**Calculated shear modulus and band gap for crystals of two elements**

Using the unnamed code and rVV10, the shear modulus and band gap were calculated for 14 crystals of two elements, as listed in the table below.

| crystal | structure | shear modulus (GPa) | band gap (eV) |
|---|---|---|---|
| SnS | rock salt | 30.99 | 0.00 |
| MoSe2 | Pa-3 | 48.17 | 0.00 |
| SnTe | Pnma | 11.28 | 0.25 |
| Sc2Se3 | Pnma | 35.07 | 0.27 |
| GaSe | R3m | 17.84 | 0.31 |
| MoTe2 | R3m | 24.44 | 0.71 |
| MoSe2 | R3m | 30.47 | 0.80 |
| SnCl2 | CdI2 type | 8.24 | 1.89 |
| CdI2 | R-3m | 8.85 | 2.02 |
| Se2C | Pa-3 | 3.67 | 2.14 |
| CS2 | rutile | 1.79 | 2.59 |
| H4C5 | P2_1/c | 5.49 | 2.93 |
| MgI2 | P4_2/nmc | 6.32 | 2.93 |
| CO2 | Pa-3 | 4.81 | 6.49 |

A higher shear modulus tends to come with a smaller band gap in this table. It does not hold for MoSe2 (R3m) and SnTe. Here the crystal with the higher shear modulus, MoSe2 (R3m) (30.47 GPa against 11.28 GPa), is also the one whose band gap is larger (0.80 eV against 0.25 eV). The same break in the trend shows up for MgI2 and Se2C. Although MgI2 has the higher shear modulus of the two (6.32 GPa versus 3.67 GPa), its band gap (2.93 eV) is larger than that of Se2C (2.14 eV).